# Results for crystals that contain antimony: maximum lasting d-shell moment and Sommerfeld coefficient

For this table we calculated the maximum lasting d-shell moment and Sommerfeld coefficient of 18 crystals that contain antimony, using PBEsol+DMFT as implemented in w2dynamics 1.1.5 on the bands of Quantum ESPRESSO 7.5. Before these calculations, the crystal structures had been relaxed with r2SCAN. The calculations assume a paramagnet at 600 K. No calculation was needed for the mean atomic mass, because it is set by the formula of each crystal.

| crystal | mean atomic mass (u) | max. lasting moment of a d shell (μB) | Sommerfeld coefficient γ (mJ/(K²·mol of atoms)) |
|---|---|---|---|
| VSb3N5 (Cm) | 54.03 | 0.0 | 0.622 |
| NaLuRhSb (P-43m) | 105.66 | 0.1 | 0.808 |
| ZnNiSb (half-Heusler) | 81.94 | 0.0 | 0.950 |
| InNiSb (half-Heusler) | 98.42 | 0.0 | 0.996 |
| Nb3Sb (Pm-3n) | 100.12 | 0.0 | 1.041 |
| NiAuSnSb (P3m1) | 124.03 | 0.1 | 1.079 |
| MgNiSb (half-Heusler) | 68.25 | 0.1 | 1.341 |
| Cu3SbS4 (P1) | 55.08 | 0.0 | 1.545 |
| Ni4Sn2BiSb (I4/mmm) | 100.37 | 0.1 | 1.669 |
| Ni3Sn2Sb (P6/mmm) | 89.21 | 0.1 | 1.708 |
| Ni4AgSn2Sb (I4/mmm) | 87.73 | 0.1 | 1.729 |
| InNi4Sn2Sb (I4/mmm) | 88.60 | 0.1 | 1.862 |
| GaNi4Sn2Sb (I4/mmm) | 82.96 | 0.1 | 2.005 |
| VRh6Sb (P4/mmm) | 98.77 | 0.2 | 2.056 |
| Ti2CoRuSb2 (R3m) | 83.21 | 0.2 | 2.604 |
| Ti3SbO2 (P-3m1) | 49.56 | 0.3 | 3.087 |
| Nb6AlSb (Pm-3) | 88.27 | 0.2 | 4.696 |
| Ti2FeCoSb2 (R3m) | 75.67 | 0.9 | 6.854 |

Among the crystals in the table, Ti2FeCoSb2 has the largest Sommerfeld coefficient at 6.854 mJ/(K²·mol of atoms), and VSb3N5 has the smallest at 0.622 mJ/(K²·mol of atoms). Crystals with a larger Sommerfeld coefficient tend to have a larger maximum lasting d-shell moment as well, though not in every case. One exception is Cu3SbS4. Its Sommerfeld coefficient is larger than that of NaLuRhSb (1.545 mJ/(K²·mol of atoms) against 0.808 mJ/(K²·mol of atoms)), yet its maximum lasting d-shell moment is smaller (0.0 μB against 0.1 μB). Averaged over the 3 crystals that contain titanium, the Sommerfeld coefficient is 4.182 mJ/(K²·mol of atoms). For the remaining crystals it is 1.607 mJ/(K²·mol of atoms).